The following table gives the calculated mean nearest-neighbour distance and surface energy of 9 films with (0001) faces. The calculations were carried out with MACE-MPA-0 in MACE.

```
crystal	crystal structure	film	mean nearest-neighbour distance (Å)	surface energy (J/m²)
ZnSnO3(0001)	R-3	4.7 Å	1.957	0.4
NbCo3(0001)	P6_3/mmc	6.2 Å	2.513	2.2
Al2S3(0001)	R-3c	8.2 Å	2.380	0.0
CaMg2Bi2(0001)	P-3m1	22.8 Å	2.986	0.5
Rh2O3(0001)	R-3c	7.0 Å	1.958	0.8
Fe3Ni2(0001)	R-3m	8.2 Å	2.373	2.6
Ti(0001)	hcp	13.9 Å	2.813	1.9
GeO2(0001)	P3_221	5.8 Å	1.713	1.5
CoNi3(0001)	P6_3/mmc	6.0 Å	2.455	2.1
```

Among the crystals listed, Fe3Ni2(0001) has the highest surface energy, at 2.6 J/m², whereas the lowest surface energy, 0.0 J/m², belongs to Al2S3(0001). No clear relation between the mean nearest-neighbour distance and the surface energy can be discerned in this table. For Al2S3(0001) and Fe3Ni2(0001) the mean nearest-neighbour distance is practically the same, 2.380 Å against 2.373 Å. The surface energy, however, is 0.0 J/m² in the one case and 2.6 J/m² in the other.